# Calculated band gap, density of states near the Fermi level, volume per atom and formation energy: crystals of space group Pm

This table covers 6 crystals of space group Pm. For each crystal it gives band gap, density of states near the Fermi level, volume per atom and formation energy, as calculated with rVV10 in VASP.

```
crystal     band gap (eV)  DOS within 0.2 eV of the Fermi level (states/eV per atom)  volume per atom (Å³)  formation energy (eV/atom)
HfTiSe6              0.00                                                      0.219                  23.2                     −0.8613
HfTiTe6              0.00                                                      0.339                  29.6                     −0.4831
Ni3PtSi3Ge           0.00                                                      0.356                  13.8                     −0.3750
Ti2PdPtSi4           0.00                                                      0.412                  16.0                     −0.3830
ZrPtSb2Br2           0.00                                                      0.428                  27.4                     −0.6360
Ti3WSi4              0.00                                                      0.585                  14.8                     −0.4644
```

Where the formation energy is higher, the volume per atom is usually smaller. The tendency fails for HfTiTe6 and HfTiSe6. The formation energy is −0.4831 eV/atom for HfTiTe6 and −0.8613 eV/atom for HfTiSe6. The volume per atom is 29.6 Å³ for HfTiTe6 and 23.2 Å³ for HfTiSe6, so that of HfTiTe6 is larger.